For 17 crystals with the wurtzite structure, the mean nearest-neighbour distance, c-axis lattice thermal conductivity at 300 K, lattice parameter c and formation energy were calculated with PET-OMat-S, using UPET. The values are collected below.

```
crystal,mean nearest-neighbour distance (Å),c-axis lattice thermal conductivity at 300 K (W/(m K)),c (Å),formation energy (eV/atom)
ZnTe,2.677,13,7.170,-0.47
MgS,2.465,35,6.475,-1.43
ZnSe,2.485,14,6.648,-0.71
AlN,1.902,253,5.012,-1.47
SiC,1.893,352,5.072,-0.26
ZnS,2.359,33,6.305,-0.82
BeTe,2.452,58,6.573,-0.38
InAs,2.680,21,7.174,-0.23
CdSe,2.687,9,7.158,-0.62
InSb,2.872,11,7.674,-0.11
BAs,2.082,726,5.614,0.00
AlP,2.383,76,6.373,-0.63
GaSb,2.689,18,7.203,-0.14
MgTe,2.819,13,7.488,-0.88
GaAs,2.489,28,6.683,-0.33
BP,1.965,318,5.305,-0.41
MgSe,2.595,21,6.854,-1.26
```

Of the crystals in the table, BAs has the highest formation energy, 0.00 eV/atom, and AlN the lowest, -1.47 eV/atom. There is no clear connection here between the formation energy and the lattice parameter c. Replacing one element by the next heavier one of its group raises the formation energy each time: ZnS -0.82 eV/atom, ZnSe -0.71 eV/atom, ZnTe -0.47 eV/atom. Split by whether they contain magnesium, the crystals give mean formation energies of -1.19 eV/atom (the 3 that do) and -0.47 eV/atom (the rest).